Listed below are 7 films that contain platinum. Their density of states near the Fermi level and work function were calculated in the unnamed plane-wave code with r2SCAN.

```
crystal            crystal structure                     film  DOS within 0.2 eV of the Fermi level (states/eV per atom)  work function (eV)
Co3Pd2PtO6(100)                    –   13 Å, O at the surface                                                      0.382               5.567
Pd2Pt(001)                    I4/mmm                    5.9 Å                                                      2.042               5.059
PtSi(001)                       Pnma                   12.0 Å                                                      0.277               4.835
CoPtSi2(010)                  Pmc2_1                   17.7 Å                                                      0.264               4.722
Ga3Pt2(0001)                   P-3m1                   21.0 Å                                                      0.220               4.503
PaPt3(0001)                 P6_3/mmc                   10.1 Å                                                      0.646               4.341
Zr3PtRuW2Si2(010)                  –  12 Å, Pt at the surface                                                      0.644               4.156
```

Work function shows no clear dependence on density of states near the Fermi level among these crystals. Pd2Pt(001) has the highest density of states near the Fermi level (2.042 states/eV per atom), and Ga3Pt2(0001) has the lowest density of states near the Fermi level (0.220 states/eV per atom).